# Calculated formation energy and volume per atom for crystals that contain oxygen

Take 7 crystals that contain oxygen. Their formation energy and volume per atom were worked out with SevenNet-l3i5 in SevenNet 0.13.0, and that is what the table shows. We didn't calculate the mean atomic mass. You can read it off the chemical formula.

```
crystal      structure  formation energy (eV/atom)  volume per atom (Å³)  mean atomic mass (u)
Ge3SnO8             P2                       -1.56                  10.2                 38.72
Li2PdO2           Immm                       -1.35                  10.8                 30.46
HfTi3O8             Cm                       -3.16                  12.4                 37.51
Sn2Pb4P2O13       Imm2                       -1.45                  13.0                 63.63
LaLu3Zr4O14       R-3m                       -3.41                  13.5                 56.94
LaGaO3            C2/m                       -2.64                  15.3                 51.33
Tl3SeO4F        I4/mcm                       -1.03                  19.9                 86.12
```

As far as this table goes, the mean atomic mass and the formation energy have no clear connection. If you run down the column, Tl3SeO4F has the highest formation energy at -1.03 eV/atom, and LaLu3Zr4O14 has the lowest at -3.41 eV/atom.